# Computed elastic constant C13, Young's modulus and transverse speed of sound for a set of crystals of space group I-4

For 10 crystals of space group I-4, the table reports the elastic constant C13, Young's modulus and transverse speed of sound. All entries come from SevenNet-l3i5 calculations that we run in SevenNet 0.13.0.

```
crystal	C13 (GPa)	Young's modulus (GPa)	transverse speed of sound (km/s)
MgCdPb2As4	43	35	1.48
GaInCdSe4	24	40	1.75
ZnIn2S4	26	43	2.04
LiSiBS4	36	62	3.34
MgBeSi2As4	54	66	2.57
SrCaW2O8	40	69	2.09
Mg4ScNbO8	72	78	3.06
YGaIn2N4	120	119	2.72
YNbGe2O8	124	174	3.36
ZrHfGe2O8	138	222	3.46
```

The Young's modulus and the elastic constant C13 follow a common trend: where the Young's modulus is higher, the elastic constant C13 is usually higher too. One exception is ZnIn2S4: its Young's modulus is higher than that of MgCdPb2As4 (43 GPa against 35 GPa), yet its elastic constant C13 is lower (26 GPa against 43 GPa). With 138 GPa, ZrHfGe2O8 reaches the highest elastic constant C13 of the set. GaInCdSe4 marks the other end with 24 GPa. We split the table into the 4 crystals that contain oxygen and the others. Their mean elastic constant C13 is 94 GPa and 50 GPa, respectively.